# Crystals of space group I-42d, calculated volume per atom, lattice parameter c and density

Values of volume per atom, lattice parameter c and density for 6 crystals of space group I-42d follow. They were calculated with PBE+D4 in CP2K. The mean atomic mass requires no calculation, only the formula.

| crystal | volume per atom (Å³) | c (Å) | density (g/cm³) | mean atomic mass (u) |
|---|---|---|---|---|
| InCuTe2 | 30.46 | 12.512 | 5.91 | 108.4 |
| InAlSb2 | 32.01 | 12.669 | 5.00 | 96.3 |
| InAgSe2 | 27.95 | 11.922 | 5.65 | 95.2 |
| InCuSe2 | 24.56 | 11.677 | 5.69 | 84.1 |
| AlAgSe2 | 24.36 | 10.904 | 4.99 | 73.2 |
| MgSiN2 | 10.68 | 8.011 | 3.13 | 20.1 |

At 12.669 Å, the lattice parameter c of InAlSb2 is the largest lattice parameter c in the table. At 8.011 Å, that of MgSiN2 is the smallest lattice parameter c. Ranking the crystals by volume per atom or by lattice parameter c gives the same order throughout.